Crystals of four elements compared by mean nearest-neighbour distance and minimum direct gap

For this comparison I took 12 crystals of four elements and calculated their mean nearest-neighbour distance and minimum direct gap with PW91, using SIESTA 5.4.2.

```
crystal     structure  mean nearest-neighbour distance (Å)  minimum direct gap (eV)
KHfPBr2         P-6m2                                2.742                     0.97
Ba2ZrSnO6      P4/mmm                                2.274                     1.95
SrCaZr2O6      P4/mmm                                2.248                     3.28
Sr2ZrTiO6      P4/mmm                                2.157                     2.15
Sr2TiSnO6      P4/mmm                                2.150                     2.31
MgZnIn4O8       F-43m                                2.107                     1.41
Lu2YScO6          R32                                2.095                     3.04
AlIn2SbN4         I-4                                2.058                     0.48
HfTi2Pb3O9       Pmm2                                2.052                     2.40
Zr2HfTiO8        C222                                2.025                     2.92
YTi2AgO6       Pmn2_1                                1.991                     1.57
AlBPN            P3m1                                1.785                     1.37
```

Here the mean nearest-neighbour distance and the minimum direct gap appear to go their own ways. For Ba2ZrSnO6 and SrCaZr2O6, the mean nearest-neighbour distances of 2.274 Å and 2.248 Å are practically the same, while the minimum direct gaps of 1.95 eV and 3.28 eV differ clearly.